## Computed onset of strong absorption, extinction coefficient at 193 nm, reflectance at 589 nm and refractive index at 193 nm for a set of crystals that contain germanium

This step of the workflow collects the onset of strong absorption, extinction coefficient at 193 nm, reflectance at 589 nm and refractive index at 193 nm of 10 crystals that contain germanium, each calculated with r2SCAN+rVV10 (shifted to the HSE06 gap) using VASP 6.6.1.

```
crystal,structure,onset of absorption above 10 per μm (eV),extinction coefficient at 193 nm,reflectance at 589 nm (%),refractive index at 193 nm
GeH4,P2_12_12_1,7.638,0.0,6.09,2.0
Ge2O3,R-3,4.635,0.7,11.60,2.0
GeSn3O6,R3,3.878,0.8,12.87,1.8
GeSnO3,R-3,3.985,0.8,12.46,1.9
Ge3SnO6,R3,4.310,0.9,12.05,2.0
PdGeO3,C2/m,4.368,1.1,13.65,3.1
PdGeS3,C2/m,2.922,1.4,24.55,2.4
GePb5O8,P-1,3.539,1.5,17.95,2.0
Sc2Ge2O5,P-3m1,1.701,2.0,21.88,2.5
PdGeTe3,C2/m,1.554,2.1,46.33,1.8
```

The two ends of the reflectance at 589 nm column are PdGeTe3, whose value of 46.33 % is the highest, and GeH4, whose value of 6.09 % is the lowest. Across most of the table, the crystals with a higher extinction coefficient at 193 nm are also the ones with a higher reflectance at 589 nm. GeSn3O6 and Ge3SnO6 are one counterexample. The extinction coefficient at 193 nm of Ge3SnO6 (0.9) is higher than that of GeSn3O6 (0.8), but the reflectance at 589 nm of Ge3SnO6 (12.05 %) is lower than that of GeSn3O6 (12.87 %). Taken together, the 3 crystals in the table that contain palladium have a mean reflectance at 589 nm of 28.18 %. For the other crystals, the mean is 13.56 %.